Each row gives one of 6 crystals of space group P-3m1, with the effective electron mass, minimum direct gap and formation energy calculated with PBEsol in the unnamed code.

| crystal | electron mass (mₑ) | minimum direct gap (eV) | formation energy (eV/atom) |
|---|---|---|---|
| Ba2CaZr3O9 | 0.489 | 3.43 | −3.313 |
| SnSiO4 | 0.451 | 1.86 | −1.871 |
| Mg2SiO4 | 0.403 | 4.68 | −2.828 |
| In2AuCl3 | 0.296 | 1.17 | −0.435 |
| InAlN2 | 0.184 | 1.50 | −0.476 |
| Ba2CaSn3O9 | 0.182 | 1.34 | −2.252 |

Crystals with a larger minimum direct gap tend to have a lower formation energy, though not in every case. SnSiO4 runs against this: its minimum direct gap is larger than that of Ba2CaSn3O9 (1.86 eV against 1.34 eV), yet its formation energy is higher (−1.871 eV/atom against −2.252 eV/atom).